**Mean nearest-neighbour distance, elastic constant C44 and elastic constant C12 of crystals that contain strontium: calculated values**

The table below lists the mean nearest-neighbour distance, elastic constant C44 and elastic constant C12 of 7 crystals that contain strontium, as they were calculated with r2SCAN in the unnamed plane-wave code.

```
crystal          structure  mean nearest-neighbour distance (Å)  C44 (GPa)  C12 (GPa)
SrHfO3    cubic perovskite                                 2.23         87         78
Sr2Ti2O5            P4/mmm                                 2.12         73        137
Sr3GaN3             P6_3/m                                 2.18         39         32
SrO              NiAs type                                 2.57         38         68
SrCd             CsCl type                                 3.50         22         19
BaSrPCl             P4/mmm                                 3.15         16         32
SrNiBr6               R-3m                                 2.50         16          6
```

Of all the crystals listed, SrCd had the largest mean nearest-neighbour distance and Sr2Ti2O5 the smallest. Crystals with a higher elastic constant C44 tended to have a smaller mean nearest-neighbour distance. An exception was found in SrCd and SrNiBr6. Although the elastic constant C44 was higher for SrCd (22 GPa) than for SrNiBr6 (16 GPa), the mean nearest-neighbour distance of SrCd was larger: 3.50 Å against 2.50 Å.